The table collects the calculated ionisation energy, electron affinity and band gap of 11 films with (100) faces, obtained with rev-vdW-DF2 as implemented in VASP. Prior to these calculations, the structures were relaxed with PBEsol.

| crystal | crystal structure | film | ionisation energy (eV) | electron affinity (eV) | band gap (eV) |
|---|---|---|---|---|---|
| HfO2(100) | P4_2/nmc | 3.6 Å | 6.32 | 2.498 | 3.8 |
| LiSiNO(100) | Pca2_1 | 5.2 Å | 6.05 | 2.663 | 3.4 |
| NaMgAs(100) | P4/nmm | 10.9 Å | 4.38 | 3.660 | 0.7 |
| Sr2TiSnO6(100) | I4/m | 11.2 Å | 6.50 | 3.885 | 2.6 |
| ZrO2(100) | Pca2_1 | 13.1 Å | 7.49 | 3.933 | 3.6 |
| HfTiO4(100) | C2/m | 10.0 Å | 6.24 | 4.245 | 2.0 |
| Ge2SnPb(100) | Pmn2_1 | 4.4 Å | 4.55 | 4.323 | 0.2 |
| ZnO(100) | – | 11 Å, Zn at the surface | 5.89 | 4.874 | 1.0 |
| Zn3CdO4(100) | – | 11 Å, Cd at the surface | 5.80 | 5.116 | 0.7 |
| TeSe5(100) | C2 | 10.5 Å | 5.86 | 5.123 | 0.7 |
| TiO2(100) | P2_1/c | 9.4 Å | 7.82 | 5.527 | 2.3 |

The band gap is largest for HfO2(100) (3.8 eV) and smallest for Ge2SnPb(100) (0.2 eV). A broad positive relation between band gap and ionisation energy is seen: the crystals with a larger band gap mostly show a higher ionisation energy. The tendency does not hold for HfO2(100) and TiO2(100). With a band gap of 3.8 eV, HfO2(100) exceeds TiO2(100) (2.3 eV), but its ionisation energy, 6.32 eV, is lower than that of TiO2(100), 7.82 eV. When the table is divided into the 8 crystals that contain oxygen and the others, mean band gaps of 2.4 eV and 0.5 eV are found, respectively.